This table reports calculated ionisation energy, surface energy and band gap for 12 films that contain sulfur. The calculations were made with r2SCAN in GPAW 26.7.0.

```
crystal         crystal structure    film  ionisation energy (eV)  surface energy (J/m²)  band gap (eV)
CsCSN(100)                   Pnma  11.9 Å                     5.8                    0.1           4.86
CdHgTeS(11-20)                R3m   4.4 Å                     5.7                    0.2           2.05
CdPbSeS(10-10)             P6_3mc  10.7 Å                     5.5                    0.2           1.82
CdHgSeS(11-20)                R3m   4.2 Å                     5.9                    0.3           1.84
Pb2TeS(11-20)                R-3m   8.9 Å                     4.8                    0.3           1.42
KInS2(11-20)                 R-3m   7.8 Å                     5.5                    0.3           2.94
CuAgS(010)                   Pnma   7.9 Å                     5.6                    0.3           1.80
CdS(10-10)               wurtzite  14.3 Å                     6.2                    0.4           1.75
SrS(001)                rock salt  12.0 Å                     4.8                    0.5           3.00
MgS(001)                rock salt  12.9 Å                     5.7                    0.5           3.44
Li2S(11-20)              P6_3/mmc   9.7 Å                     5.3                    0.5           3.76
AlGaS3(010)                    Cc   9.6 Å                     6.7                    0.6           2.40
```

- Of the crystals in the table, CsCSN(100) has the largest band gap (4.86 eV) and Pb2TeS(11-20) the smallest (1.42 eV).
- Sorting the crystals by surface energy does not bring their band gaps into any recognizable pattern.
- Averaged over the 4 crystals that contain cadmium, the band gap is 1.86 eV. For the rest of the table, the mean is 2.95 eV.